Basal-plane phonon-limited resistivity at 300 K, bulk modulus and product of resistivity and mean free path of crystals that contain tin from calculation

In a series of unnamed-code calculations with PBEsol, the basal-plane phonon-limited resistivity at 300 K, bulk modulus and product of resistivity and mean free path were determined for 9 crystals that contain tin, and the table summarizes the outcome.

| crystal | structure | basal-plane phonon-limited resistivity at 300 K (μΩ cm) | bulk modulus (GPa) | resistivity × mean free path (×10⁻¹⁶ Ω m²) |
|---|---|---|---|---|
| CoSn | P6/mmm | 57 | 146.3 | 14.4 |
| InNi3Sn2 | P6/mmm | 19 | 127.5 | 16.8 |
| Ni3AuSn2 | P6/mmm | 15 | 136.7 | 14.7 |
| NiAuSn4 | P4/mmm | 13 | 85.3 | 10.6 |
| In2Ni2SnSb | P-4m2 | 13 | 92.7 | 15.0 |
| In2Cu2SnSb | P-4m2 | 10 | 72.2 | 12.5 |
| Ag2AuSn | P-3m1 | 8 | 100.0 | 8.8 |
| CuPdSn2 | P-3m1 | 7 | 106.2 | 10.3 |
| PdPtSn2 | P-3m1 | 7 | 133.0 | 9.9 |

Crystals with a higher basal-plane phonon-limited resistivity at 300 K tend to have a larger product of resistivity and mean free path as well, although the trend is not strict. One pair that departs from this trend is CoSn and In2Ni2SnSb. Although the basal-plane phonon-limited resistivity at 300 K of CoSn is higher (57 μΩ cm compared with 13 μΩ cm), its product of resistivity and mean free path of 14.4 ×10⁻¹⁶ Ω m² is smaller than the 15.0 ×10⁻¹⁶ Ω m² found for In2Ni2SnSb.

For the 3 crystals that contain indium, the mean product of resistivity and mean free path is 14.8 ×10⁻¹⁶ Ω m², and for all other crystals in the table it is 11.4 ×10⁻¹⁶ Ω m². The calculated product of resistivity and mean free path reaches its largest value for InNi3Sn2, namely 16.8 ×10⁻¹⁶ Ω m², and its smallest for Ag2AuSn, namely 8.8 ×10⁻¹⁶ Ω m².